## Computed lattice parameter a and density across crystals of space group P-43m that contain bismuth

We calculated the lattice parameter a and density for 8 crystals of space group P-43m that contain bismuth using PET-MAD-S 1.6 in UPET 0.3.1, and the results are gathered in the table. No calculation is behind the mean atomic mass. It is fixed by the composition given in the formula.

```
crystal   mean atomic mass (u)  a (Å)  density (g/cm³)
GaIn3Bi4                 156.3   6.65             7.05
AlGa3Bi4                 134.0   6.36             6.91
Ga4Bi3Sb                 128.4   6.31             6.81
Al3GaBi4                 123.3   6.37             6.33
Ga4BiSb3                 106.6   6.19             5.96
Ga4BiAs3                  89.1   5.84             5.93
AlBi3N4                   88.7   5.21             8.31
Ga4BiP3                   72.6   5.68             5.27
```

The lattice parameter a spans a range from 5.21 Å for AlBi3N4 up to 6.65 Å for GaIn3Bi4, which mark the smallest and largest values in the set. By and large, the lattice parameter a and the mean atomic mass rise together here: where the lattice parameter a is larger, the mean atomic mass is usually higher too. Al3GaBi4 runs against this trend. Its lattice parameter a is larger than that of AlGa3Bi4 (6.37 Å against 6.36 Å), yet its mean atomic mass is lower (123.3 u against 134.0 u). The lattice parameter a climbs steadily through Ga4BiP3 5.68 Å, Ga4BiAs3 5.84 Å, Ga4BiSb3 6.19 Å, where only one element changes, each time to the next one down the same group.